### Calculated volume per atom and density of crystals of three elements

The table lists the volume per atom and density of 7 crystals of three elements, calculated with rVV10 in VASP.

```
crystal    structure  volume per atom (Å³)  density (g/cm³)
MgBeC4          Cmmm                  11.6              1.9
PtSe2O5         C2/c                  14.8              6.1
ZrHfN2           R3m                  15.3              8.1
Ta2Al3Pt        R-3m                  15.9             11.1
SiSn3C2         P3m1                  19.8              5.7
PtSnSe4        P-3m1                  24.3              7.2
Ge2Sb2Se5      P-3m1                  26.3              5.5
```

No clear link between the volume per atom and the density can be seen here. Recall that density equals mean atomic mass divided by volume per atom. For masses in u and volumes in Å³ the conversion factor to g/cm³ is 1.6605.